# Electron affinity, minimum direct gap and mean nearest-neighbour distance of single layers

The table below lists the electron affinity, minimum direct gap and mean nearest-neighbour distance of 10 single layers, all calculated with optB88-vdW in CP2K.

```
crystal  electron affinity (eV)  minimum direct gap (eV)  mean nearest-neighbour distance (Å)
AlCl3                       2.7                      5.5                                 2.34
Nb2O5                       6.9                      2.7                                 1.85
PtO2                        5.8                      2.1                                 2.06
PtS2                        4.7                      1.9                                 2.41
ZrIN                        4.7                      1.9                                 2.47
GaSe                        4.3                      1.8                                 2.50
InS                         5.0                      1.7                                 2.56
PtSe2                       4.5                      1.5                                 2.54
ZrSe2                       5.3                      1.1                                 2.71
Sb2Te3                      3.7                      0.9                                 3.09
```

No crystal in the table exceeds AlCl3 in minimum direct gap, which reaches 5.5 eV there, and none falls below Sb2Te3, at 0.9 eV. There is an inverse tendency here: a larger mean nearest-neighbour distance usually comes with a smaller minimum direct gap. The tendency does not always hold. For AlCl3 the mean nearest-neighbour distance is 2.34 Å, for Nb2O5 it is 1.85 Å. The minimum direct gap of AlCl3 is 5.5 eV, which is larger than the 2.7 eV of Nb2O5.